**Phosphorus vacancies in crystals that contain phosphorus and their calculated maximum shift of a host atom and outward shift of the neighbours**

The following table summarizes the maximum shift of a host atom and outward shift of the neighbours of 15 phosphorus vacancies in crystals that contain phosphorus, as calculated with MACE at the MACE-MPA-0 level.

```
crystal	crystal structure	defect	max. shift of a host atom (Å)	mean outward shift of neighbours (Å)
Ni2AsP	P-6m2	P vacancy, cell of 35 atoms	0.41	0.279
Ru2SbP	Pmn2_1	P vacancy, cell of 31 atoms	0.15	0.079
LiP5	Pna2_1	P vacancy (site 5 of 5), cell of 23 atoms	0.22	0.022
LaCo2P2	I4/mmm	P vacancy, cell of 24 atoms	0.12	0.013
Li6PBrO5	F-43m	P vacancy, cell of 51 atoms	0.04	-0.021
RuP4	P-1	P vacancy (site 4 of 6), cell of 29 atoms	0.26	-0.076
Sr3P4	Fdd2	P vacancy (7-fold site), cell of 27 atoms	0.24	-0.149
AlB2PN2	Imm2	P vacancy, cell of 29 atoms	0.41	-0.280
AlGa2In2P5	Cm	P vacancy (next to 1 Al, 2 Ga and 1 In), cell of 29 atoms	0.79	-0.291
AlIn2As2P	Imm2	P vacancy, cell of 29 atoms	0.59	-0.293
GaAlP2	R3m	P vacancy (next to 1 Al and 3 Ga), cell of 27 atoms	0.41	-0.363
Ga6AsP5	P3m1	P vacancy (site 3 of 5), cell of 47 atoms	0.59	-0.369
In3AsP2	I-4m2	P vacancy, cell of 29 atoms	0.53	-0.402
AlGa2In3P6	P3m1	P vacancy (site 2 of 6), cell of 35 atoms	0.45	-0.407
LiLaSnP2	Pmmm	P vacancy, cell of 29 atoms	0.54	-0.485
```

In most cases, the outward shift of the neighbours is smaller where the maximum shift of a host atom is larger. Contrary to this tendency, the P vacancy in AlGa2In2P5 has a larger maximum shift of a host atom than the P vacancy in AlGa2In3P6 (0.79 Å against 0.45 Å), while its outward shift of the neighbours is larger (-0.291 Å against -0.407 Å).